This table holds calculated Debye temperature, longitudinal speed of sound, elastic constant C11 and elastic constant C33 for 11 crystals that contain niobium. The calculations were done in UPET 0.3.1 at the PET-MAD-S 1.6 level.

| crystal | structure | elastic Debye temperature (K) | longitudinal speed of sound (km/s) | C11 (GPa) | C33 (GPa) |
|---|---|---|---|---|---|
| TaNbB2 | P4/mmm | 547.1 | 6.602 | 428 | 517.7 |
| Nb2VCN2 | P3m1 | 772.3 | 8.419 | 512 | 720.0 |
| NbWSiC | P3m1 | 524.1 | 6.535 | 375 | 449.2 |
| Ta3NbRu4 | I4/mmm | 256.6 | 4.422 | 261 | 247.7 |
| Nb2Mo3 | I4/mmm | 341.7 | 5.012 | 272 | 265.6 |
| Hf2NbC2N | P3m1 | 541.0 | 6.301 | 450 | 418.4 |
| TiNbSi2 | R-3m | 429.3 | 6.405 | 207 | 163.3 |
| Ta2NbN3 | P-6 | 548.3 | 6.432 | 475 | 597.9 |
| Ta3NbC4 | I4/mmm | 489.5 | 5.858 | 600 | 603.3 |
| HfNb2V2N5 | R3m | 524.9 | 6.674 | 357 | 391.4 |
| Ti2NbN3 | P-3m1 | 705.1 | 8.281 | 424 | 386.6 |

The highest Debye temperature in the table belongs to Nb2VCN2, at 772.3 K. The lowest belongs to Ta3NbRu4, at 256.6 K. In most cases, the crystals with a higher longitudinal speed of sound are also those with a higher Debye temperature. The tendency does not hold for HfNb2V2N5 and Ta2NbN3. With 6.674 km/s against 6.432 km/s, HfNb2V2N5 has the higher longitudinal speed of sound, but with 524.9 K against 548.3 K, its Debye temperature is lower. The 5 crystals that contain nitrogen have a mean Debye temperature of 618.3 K. For the others, the mean is 431.4 K.